This section reports calculated change in volume per atom and distance to the site's neighbours for 16 point defects in crystals that contain copper. All values were obtained with PET-MAD-S 1.6 as implemented in UPET 0.3.1.

\begin{tabular}{lrrrr}
\hline
crystal & crystal structure & defect & change in volume (\%) & mean distance to neighbours (Å) \\
\hline
TiAl3Cu & P3m1 & Ag-doped, cell of 30 atoms & 1.69 & 2.7416 \\
CuAuSn2 & P-3m1 & 16.7\% Hg & 1.33 & 2.8781 \\
Cu3AsS4 & P-43m & Si-doped, cell of 32 atoms & -1.31 & 2.1612 \\
YCu & CsCl type & Cd-doped, cell of 32 atoms & 1.45 & 3.1066 \\
Cu3SbSe4 & I-42m & As-doped, cell of 32 atoms & -1.38 & 2.4813 \\
MgCuAs & P4/nmm & Se-doped, cell of 24 atoms & 1.14 & 2.8146 \\
CuRu3 & P-6m2 & 25\% Ag & 2.41 & 2.7121 \\
ScCuSi & P-62m & As-doped, cell of 27 atoms & 0.80 & 2.6429 \\
Al6CuIrMo & I4mm & Li-doped, cell of 36 atoms & -0.36 & 2.5940 \\
ZrCuSi2 & P4/nmm & Ge-doped, −1\% biaxial strain in the (001) plane, cell of 32 atoms & 0.32 & 2.4599 \\
GaCuS2 & R-3m & Sn-doped, cell of 28 atoms & 2.36 & 2.6435 \\
Cu3Sn & P6\_3/mmc & Al-doped, cell of 24 atoms & -2.36 & 2.6283 \\
CuSe2 & Pa-3 & 6.25\% S & -0.98 & 2.4303 \\
CuAsS & Pnma & Ge-doped, cell of 24 atoms & -0.18 & 2.4167 \\
Ti2Al2Cu2PtIr & P-4m2 & Si-doped, cell of 32 atoms & -0.51 & 2.6018 \\
CuAgBr2 & P-4m2 & S-doped, cell of 32 atoms & -1.65 & 2.2928 \\
\hline
\end{tabular}

The change in volume per atom ranges from -2.36 % for Al-doped Cu3Sn to 2.41 % for CuRu3 with 25% Ag. There is a general tendency for the distance to the site's neighbours to be larger in crystals with a larger change in volume per atom. One departure from the trend concerns Ge-doped CuAsS and Al-doped Cu3Sn. With a change in volume per atom of -0.18 %, Ge-doped CuAsS lies above Al-doped Cu3Sn at -2.36 %, but its distance to the site's neighbours, 2.4167 Å, is smaller than that of Al-doped Cu3Sn, 2.6283 Å.